For 10 nitrogen-doped crystals, we calculated the substitution energy and density of states near the Fermi level with r2SCAN, using VASP 6.6.1, and gathered the results in the table.

| crystal | crystal structure | defect | substitution energy (eV) | DOS within 0.4 eV of the Fermi level (states/eV per atom) |
|---|---|---|---|---|
| Hf4BC3 | Pm-3m | N-doped, cell of 32 atoms | -3.971 | 0.20 |
| ZrH2 | I4/mmm | N-doped, cell of 48 atoms | -1.565 | 0.28 |
| HfTa2C3 | Immm | N-doped, cell of 30 atoms | -1.177 | 0.26 |
| HfWGeC | R3m | N-doped, cell of 28 atoms | -0.491 | 0.34 |
| TiTa3Al2C2 | P3m1 | N-doped, cell of 32 atoms | -0.455 | 0.33 |
| YSc3B8 | P6/mmm | N-doped, cell of 24 atoms | 0.719 | 0.26 |
| Ti2O | CdI2 type | N-doped, cell of 27 atoms | 1.511 | 0.36 |
| IrO2 | P4_2/mnm | N-doped, cell of 24 atoms | 1.924 | 0.45 |
| RuO2 | Pa-3 | N-doped, cell of 48 atoms | 2.723 | 0.53 |
| CaCuO2 | P4/mmm | N-doped, cell of 32 atoms | 4.651 | 0.30 |

No crystal in the table exceeds the density of states near the Fermi level of N-doped RuO2, at 0.53 states/eV per atom, and none falls below that of N-doped Hf4BC3, at 0.20 states/eV per atom. There is a clear tendency here for a higher density of states near the Fermi level to come with a higher substitution energy. Compare N-doped Ti2O with N-doped CaCuO2. N-doped Ti2O has a higher density of states near the Fermi level, 0.36 states/eV per atom against 0.30 states/eV per atom, and still its substitution energy, at 1.511 eV, is lower than that of N-doped CaCuO2, at 4.651 eV. The 4 crystals that contain oxygen have a mean density of states near the Fermi level of 0.41 states/eV per atom, compared with 0.28 states/eV per atom for the rest. The defects here are neutral, and their energies refer to atoms exchanged with the pure elements.